Calculated mean nearest-neighbour distance and lattice parameter b of crystals of space group Immm

The mean nearest-neighbour distance and lattice parameter b of 6 crystals of space group Immm were computed with PBE+D3. VASP was used for all runs, and the table shows the results.

| crystal | mean nearest-neighbour distance (Å) | b (Å) |
|---|---|---|
| Mg4HgO5 | 2.0954 | 4.372 |
| CaMg4O5 | 2.1100 | 4.402 |
| Mg4CdO5 | 2.1023 | 4.369 |
| LiC | 1.7159 | 4.800 |
| KC | 2.1218 | 6.005 |
| Mg4ZnO5 | 2.1028 | 4.226 |

In this table, the lattice parameter b and the mean nearest-neighbour distance show no clear relation. The series Mg4ZnO5 2.1028 Å, Mg4CdO5 2.1023 Å, Mg4HgO5 2.0954 Å replaces one element by the next one down its group. The mean nearest-neighbour distance decreases at every step. The mean nearest-neighbour distance is largest for KC (2.1218 Å) and smallest for LiC (1.7159 Å).